Below are maximum shift of a host atom, outward shift of the neighbours and maximum gap near the Fermi level for 6 point defects in crystals that contain indium. The values were computed with PBE, using VASP.

| crystal | crystal structure | defect | max. shift of a host atom (Å) | mean outward shift of neighbours (Å) | max. gap near the Fermi level (eV) |
|---|---|---|---|---|---|
| AlIn5N6 | P3m1 | N vacancy (site 5 of 6), cell of 35 atoms | 0.1 | −0.1 | 0.416 |
| Sc5InN6 | P2/m | In-on-Sc antisite (site 3 of 3), cell of 24 atoms | 0.1 | 0.1 | 0.953 |
| GaIn3P4 | P-43m | In-on-Ga antisite, cell of 32 atoms | 0.1 | 0.1 | 0.656 |
| AlInAsP | R3m | As vacancy, cell of 27 atoms | 0.5 | −0.2 | 1.019 |
| AlIn4As5 | Cm | As vacancy (site 1 of 5), cell of 29 atoms | 0.6 | −0.2 | 0.490 |
| GdInN2 | R-3m | Gd-on-In antisite, cell of 28 atoms | 0.1 | 0.0 | 0.924 |

Maximum gap near the Fermi level and outward shift of the neighbours show no clear relation in this table. The As vacancy in AlInAsP has the largest maximum gap near the Fermi level in the table (1.019 eV), the N vacancy in AlIn5N6 the smallest (0.416 eV).